### Formation energy and maximum atomic spin moment in a set of crystals that contain phosphorus

This table holds calculated formation energy and maximum atomic spin moment for 8 crystals that contain phosphorus. The method was PBE, run in VASP.

| crystal | formation energy (eV/atom) | max. spin moment of an atom (μB) |
|---|---|---|
| CoWP (Pnma) | −0.45 | 0.0 |
| TaVP (Pnma) | −0.83 | 0.0 |
| MnAsP4 (Pna2_1) | 0.01 | 0.0 |
| LuNi4P2 (P4_2/mnm) | −0.84 | 0.0 |
| Ga2Co5P (Pbam) | −0.29 | 0.6 |
| Li2Fe12P7 (P-6) | −0.54 | 1.3 |
| Ca4Mn4P3 (Cmcm) | −0.45 | 2.4 |
| Sr4Fe5P5 (Cmcm) | −0.47 | 2.5 |

There is no clear link between formation energy and maximum atomic spin moment in this table. The formation energy ranges from −0.84 eV/atom for LuNi4P2 to 0.01 eV/atom for MnAsP4.